None of the values in this table are measured. The band gaps of these 6 crystals of space group P4/nmm come from r2SCAN calculations carried out in VASP 6.6.1. Before these calculations, the structures had been relaxed with PBE+D3(BJ), which is not the method used for the values here. The mean atomic mass in the table is not a calculated result. It follows directly from the chemical formula.

| crystal | mean atomic mass (u) | band gap (eV) |
|---|---|---|
| CuS | 48 | 0.000 |
| CdO | 64 | 0.000 |
| CaBiS2F | 66 | 1.013 |
| SrBiS2F | 76 | 1.073 |
| BaBiS2F | 86 | 1.103 |
| BaO | 77 | 4.145 |

- As a rule, the crystals with a higher mean atomic mass also have a larger band gap, though the rule is not strict.
- BaBiS2F and BaO run against this: BaBiS2F has the higher mean atomic mass (86 u against 77 u), yet its band gap is smaller (1.103 eV against 4.145 eV).
- The mean atomic mass hardly differs between SrBiS2F (76 u) and BaO (77 u). The band gap, on the other hand, does: 1.073 eV against 4.145 eV.
- Here is a clean trend down a group: CaBiS2F 1.013 eV, SrBiS2F 1.073 eV, BaBiS2F 1.103 eV. The band gap rises with each step.